Below are the entropy at 298 K, c-axis phonon-limited hole mobility at 300 K, phonon-limited electron mobility at 300 K and electronic permittivity of 6 crystals that contain aluminium. The values are results of PBEsol calculations carried out with Quantum ESPRESSO. The mobility also draws on other calculations: HSE06 bands from VASP, and GGA electron–phonon couplings from Quantum ESPRESSO.

```
crystal,structure,entropy at 298 K (J/(K·mol of atoms)),c-axis phonon-limited hole mobility at 300 K (cm²/(V s)),electron mobility at 300 K (cm²/(V s)),electronic relative permittivity
Sc2AlN3,P-3m1,14,651,582.02,9.428
ScAlN2,R-3m,13,619,516.62,8.050
AlInP2,P-4m2,27,180,307.69,9.576
AlN,wurtzite,10,155,792.58,4.532
GaAlN2,R3m,13,16,1297.06,5.205
Al4C3,R-3m,13,11,248.74,8.105
```

The entropy at 298 K and the electronic permittivity tend to increase together: crystals with a higher entropy at 298 K mostly have a higher electronic permittivity. AlInP2 has the highest entropy at 298 K (27 J/(K·mol of atoms)) and AlN the lowest (10 J/(K·mol of atoms)).